Calculated effective electron mass, volume per atom and effective hole mass of crystals of space group Pm that contain selenium

The following table holds the effective electron mass, volume per atom and effective hole mass of 18 crystals of space group Pm that contain selenium. The values come from calculations in VASP with r2SCAN+D3(BJ).

\begin{tabular}{lrrr}
\hline
crystal & electron mass (mₑ) & volume per atom (Å³) & hole mass (mₑ) \\
\hline
Bi3SbTe4Se2 & 0.107 & 32.5 & 0.17 \\
GaIn7Te4Se4 & 0.114 & 32.2 & 0.18 \\
In8Se7S & 0.125 & 29.2 & 0.24 \\
Bi2Sb2TeSe2S3 & 0.176 & 27.5 & 0.50 \\
Bi4Sb4TeSe5S6 & 0.204 & 27.0 & 0.47 \\
Sb8Te5SeS6 & 0.287 & 29.0 & 0.62 \\
Ga3SbTe4Se2 & 0.386 & 28.2 & 0.37 \\
Sb4Se3S3 & 0.388 & 26.0 & 0.88 \\
W4TeSe3S4 & 0.438 & 19.8 & 0.79 \\
WSeS & 0.485 & 19.3 & 0.73 \\
Hg4SeS3 & 0.491 & 25.4 & 0.78 \\
ZrHf3Se3S5 & 0.510 & 23.5 & 0.32 \\
WMoTe2Se2 & 0.544 & 23.1 & 1.28 \\
Mo4TeSe3S4 & 0.628 & 19.7 & 0.93 \\
W2Mo2Te3Se4S & 0.628 & 22.0 & 1.09 \\
Mo2SeS3 & 0.684 & 18.5 & 0.77 \\
W3MoTe2Se5S & 0.696 & 21.5 & 0.98 \\
W2Mo2TeSe7 & 0.715 & 21.2 & 0.95 \\
\hline
\end{tabular}

Crystals with a larger volume per atom tend to have a smaller effective electron mass. W2Mo2Te3Se4S and WSeS depart from this tendency. The volume per atom of W2Mo2Te3Se4S is larger (22.0 Å³ against 19.3 Å³), but its effective electron mass is larger (0.628 mₑ against 0.485 mₑ). Likewise, WMoTe2Se2 has a larger volume per atom than W4TeSe3S4 (23.1 Å³ against 19.8 Å³) and still shows a larger effective electron mass (0.544 mₑ against 0.438 mₑ). Of all entries, Bi3SbTe4Se2 has the largest volume per atom (32.5 Å³) and Mo2SeS3 the smallest volume per atom (18.5 Å³).